The following table gives calculated values for the isotopically pure lattice thermal conductivity at 300 K, volume per atom and density of 12 crystals that contain titanium. The calculations were carried out in UPET 0.3.1 with PET-OMAD-S. The mean atomic mass is included for comparison. It is fixed by the formula and is not a computed result.

| crystal | mean atomic mass (u) | lattice thermal conductivity at 300 K, single isotopes (W/(m K)) | volume per atom (Å³) | density (g/cm³) |
|---|---|---|---|---|
| Ba2HfTiO6 (Fm-3m) | 59.70 | 6.55 | 13.389 | 7.40 |
| ZrHf2TiO8 (Immm) | 52.01 | 7.26 | 11.924 | 7.24 |
| Ba2ZrTiO6 (Fm-3m) | 50.97 | 5.91 | 13.530 | 6.26 |
| Sr6TiO8 (Fm-3m) | 46.77 | 3.87 | 16.441 | 4.72 |
| TiSnO4 (I-4m2) | 38.43 | 6.51 | 12.663 | 5.04 |
| Ti3N2O3 (Cmcm) | 27.45 | 9.11 | 11.263 | 4.05 |
| ZrTiSi2O8 (Immm) | 26.94 | 9.07 | 9.689 | 4.62 |
| TiO2 (Pbcn) | 26.62 | 6.48 | 10.127 | 4.37 |
| TiO2 (P2_1/c) | 26.62 | 10.09 | 9.533 | 4.64 |
| TiSi2C3 (I-4m2) | 23.34 | 126.65 | 11.217 | 3.46 |
| Mg2TiO4 (spinel) | 22.92 | 27.89 | 10.508 | 3.62 |
| TiSi3O8 (C2/m) | 21.68 | 21.68 | 8.452 | 4.26 |

There is a general tendency for the mean atomic mass to be lower where the isotopically pure lattice thermal conductivity at 300 K is higher. The tendency does not hold for every pair. Compare Ba2HfTiO6 and Sr6TiO8: Ba2HfTiO6 has the higher isotopically pure lattice thermal conductivity at 300 K (6.55 W/(m K) against 3.87 W/(m K)), while its mean atomic mass is higher (59.70 u against 46.77 u). The crystals Ba2HfTiO6 and TiO2 (Pbcn) agree closely in isotopically pure lattice thermal conductivity at 300 K (6.55 W/(m K) against 6.48 W/(m K)) but differ markedly in mean atomic mass (59.70 u against 26.62 u).